**Crystals of space group P3m1 and their net spin moment per atom and density of states near the Fermi level**

So far, 16 crystals of space group P3m1 have been calculated with LDA in VASP, and their net spin moment per atom and density of states near the Fermi level are listed in the table. The mean atomic mass is not a calculated result but follows from the formula.

| crystal | net moment per atom (μB) | mean atomic mass (u) | DOS within 0.2 eV of the Fermi level (states/eV per atom) |
|---|---|---|---|
| ReWSeS3 | 0.00 | 91 | 0.6 |
| Re2TeSe3 | 0.00 | 123 | 0.8 |
| ReWSe3S | 0.00 | 107 | 0.6 |
| VSeS | 0.00 | 54 | 0.7 |
| Ti4WCN4 | 0.00 | 44 | 0.7 |
| BaMn2BiSb | 0.00 | 116 | 0.5 |
| HfTiVO6 | 0.11 | 41 | 0.3 |
| VGeSnC | 0.14 | 64 | 0.9 |
| AlCoCuIr | 0.15 | 85 | 0.9 |
| MgVN2 | 0.25 | 26 | 0.4 |
| InCoNi | 0.41 | 77 | 1.3 |
| CoCuAgIr | 0.44 | 106 | 1.0 |
| Fe3NiPtRu | 1.03 | 87 | 1.3 |
| Co5Pd2Pt | 1.09 | 88 | 1.0 |
| Co5NiPd2 | 1.11 | 71 | 1.0 |
| EuSiCO | 1.53 | 52 | 0.9 |

For the rest of the table the mean net spin moment per atom is 0.29 μB, whereas the 3 crystals that contain nickel average 0.85 μB. With some exceptions, the crystals whose density of states near the Fermi level is higher also show a larger net spin moment per atom. The trend does not hold for Re2TeSe3 and MgVN2. Although Re2TeSe3 has the higher density of states near the Fermi level (0.8 states/eV per atom against 0.4 states/eV per atom), its net spin moment per atom is smaller: 0.00 μB against 0.25 μB.